Below are the mean nearest-neighbour distance and energy above the bulk of 6 sheets that contain iodine. All values come from calculations with rev-vdW-DF2 in VASP.

| crystal | form | mean nearest-neighbour distance (Å) | energy above the bulk (J/m²) |
|---|---|---|---|
| TlI | single layer | 3.299 | 0.31 |
| La2GeI2 | 2 layers | 3.161 | 0.21 |
| In2IBr | 3 layers | 3.132 | 0.34 |
| SrPbPI | 2 layers | 2.998 | 0.61 |
| LuTlPI | single layer | 2.861 | 0.24 |
| NiI2 | 2 layers | 2.722 | 0.25 |

The mean nearest-neighbour distance ranges from 2.722 Å for NiI2 to 3.299 Å for TlI. Sorting the crystals by mean nearest-neighbour distance leaves the energy above the bulk without any clear order, so the two appear unrelated in this set.